Listed: elastic constant C11, shear modulus and Debye temperature of 11 crystals of four elements. All values were calculated with PET-OMat-S in UPET. It is not shown by these calculations that all of the crystals can be made. Some exist only on paper.

| crystal | C11 (GPa) | shear modulus (GPa) | elastic Debye temperature (K) |
|---|---|---|---|
| GaCu2BiSe4 (I-4) | 66 | 9.6 | 147 |
| V2NiPdSi2 (R3m) | 177 | 18.8 | 244 |
| BaZrPCl (R3m) | 70 | 19.6 | 229 |
| Zn3Cd2TeS4 (R3m) | 78 | 20.8 | 244 |
| La4CdS6O (P6_3mc) | 104 | 27.9 | 269 |
| Hf2AlAsTe2 (P-4m2) | 158 | 38.9 | 245 |
| SmCoPF (P4/nmm) | 211 | 76.0 | 434 |
| ZrHfRuN3 (P3m1) | 464 | 133.3 | 535 |
| CrWPN (P3m1) | 357 | 139.8 | 543 |
| VCr2WN2 (P4mm) | 497 | 155.3 | 605 |
| ZrHf3Al4N8 (P-3m1) | 484 | 159.6 | 657 |

The Debye temperature and the elastic constant C11 tend to increase together. An exception is La4CdS6O: its Debye temperature is higher than that of V2NiPdSi2 (269 K against 244 K), yet its elastic constant C11 is lower (104 GPa against 177 GPa). VCr2WN2 has the highest elastic constant C11 (497 GPa) and GaCu2BiSe4 the lowest elastic constant C11 (66 GPa). Mean elastic constant C11: 450 GPa for the 4 crystals that contain nitrogen, 123 GPa for all others.